The volume per atom, net spin moment per atom and formation energy of crystals that contain phosphorus

For 10 crystals that contain phosphorus, the volume per atom, net spin moment per atom and formation energy were calculated with PBE, using VASP 6.6.1. The table collects the results. The mean atomic mass is not a calculated result. It follows directly from the formula.

```json
[
  {"crystal": "MnCoP (Pnma)", "mean atomic mass (u)": 48.3, "volume per atom (Å³)": 11.3, "net moment per atom (μB)": 1.00, "formation energy (eV/atom)": -0.661},
  {"crystal": "Fe8Ni4P5 (I4/m)", "mean atomic mass (u)": 49.2, "volume per atom (Å³)": 11.0, "net moment per atom (μB)": 0.55, "formation energy (eV/atom)": -0.387},
  {"crystal": "Lu2Mn12P7 (Pm)", "mean atomic mass (u)": 58.4, "volume per atom (Å³)": 12.6, "net moment per atom (μB)": 0.23, "formation energy (eV/atom)": -0.725},
  {"crystal": "Rb7MnP4 (Pmn2_1)", "mean atomic mass (u)": 64.8, "volume per atom (Å³)": 34.8, "net moment per atom (μB)": 0.17, "formation energy (eV/atom)": -0.209},
  {"crystal": "Ti2CoP2 (P6_3/mmc)", "mean atomic mass (u)": 43.3, "volume per atom (Å³)": 13.7, "net moment per atom (μB)": 0.08, "formation energy (eV/atom)": -1.036},
  {"crystal": "Ni4PbP10 (R3m)", "mean atomic mass (u)": 50.1, "volume per atom (Å³)": 17.1, "net moment per atom (μB)": 0.00, "formation energy (eV/atom)": -0.136},
  {"crystal": "HfCo2P12 (C2/c)", "mean atomic mass (u)": 44.5, "volume per atom (Å³)": 15.4, "net moment per atom (μB)": 0.00, "formation energy (eV/atom)": -0.427},
  {"crystal": "K2InNiP2 (Cmce)", "mean atomic mass (u)": 52.3, "volume per atom (Å³)": 24.2, "net moment per atom (μB)": 0.00, "formation energy (eV/atom)": -0.260},
  {"crystal": "ZrFeP (Pnma)", "mean atomic mass (u)": 59.3, "volume per atom (Å³)": 14.0, "net moment per atom (μB)": 0.00, "formation energy (eV/atom)": -1.086},
  {"crystal": "NbV4Pd4P4 (I4/m)", "mean atomic mass (u)": 65.1, "volume per atom (Å³)": 14.2, "net moment per atom (μB)": 0.00, "formation energy (eV/atom)": -0.601}
]
```

There is a tendency for the volume per atom to be smaller in crystals whose net spin moment per atom is larger. Rb7MnP4 and ZrFeP go against the tendency. With 0.17 μB against 0.00 μB, the net spin moment per atom of Rb7MnP4 is larger, while its volume per atom, 34.8 Å³, is larger than that of ZrFeP, 14.0 Å³. For the net spin moment per atom, the mean is 0.47 μB over the 3 crystals that contain manganese and 0.09 μB over all others.